Point defects in crystals that contain tungsten: change in volume per atom and distance to the site's neighbours

I ran PBE+D3(BJ) calculations in VASP for 12 point defects in crystals that contain tungsten. The table gives the resulting change in volume per atom and distance to the site's neighbours for each of them.

| crystal | crystal structure | defect | change in volume (%) | mean distance to neighbours (Å) |
|---|---|---|---|---|
| W4Se7S | Pm | 14.3% Bi | 3.8 | 2.928 |
| W4TeSe7 | Pm | 12.5% Bi | 4.7 | 2.855 |
| WMoTe4 | P-6m2 | Nb-doped, cell of 24 atoms | −0.5 | 2.751 |
| W4Se5S3 | P3m1 | Br-doped, cell of 36 atoms | 0.7 | 2.634 |
| W2TeS3 | R3m | 16.7% Cl | 1.1 | 2.579 |
| ZrW3S8 | P-6m2 | Cl-doped, cell of 36 atoms | −0.2 | 2.520 |
| NbWSe4 | P-6m2 | V-doped, cell of 24 atoms | −0.5 | 2.501 |
| W3MoSe6S2 | P3m1 | Cl-doped, cell of 36 atoms | 0.0 | 2.500 |
| TaWS4 | P-6m2 | Cl-doped, cell of 24 atoms | −1.3 | 2.485 |
| TaWSeS3 | P3m1 | Nb-doped, cell of 24 atoms | −0.1 | 2.460 |
| NbWSeS3 | Pmm2 | 8.33% P | −0.5 | 2.438 |
| WMoS4 | P-6m2 | 11.1% V | −0.7 | 2.344 |

Of all entries, W4Se7S with 14.3% Bi has the largest distance to the site's neighbours, at 2.928 Å, and WMoS4 with 11.1% V the smallest, at 2.344 Å. As a rule, where the change in volume per atom is larger, the distance to the site's neighbours is larger too.

Compare Cl-doped W3MoSe6S2 with Nb-doped WMoTe4: with change in volume per atom values of 0.0 % and −0.5 %, the change in volume per atom of Cl-doped W3MoSe6S2 is larger. Its distance to the site's neighbours, however, is smaller, at 2.500 Å against 2.751 Å. I split the table into the 3 crystals that contain tellurium and the remaining ones. Their mean distances to the site's neighbours are 2.728 Å and 2.534 Å.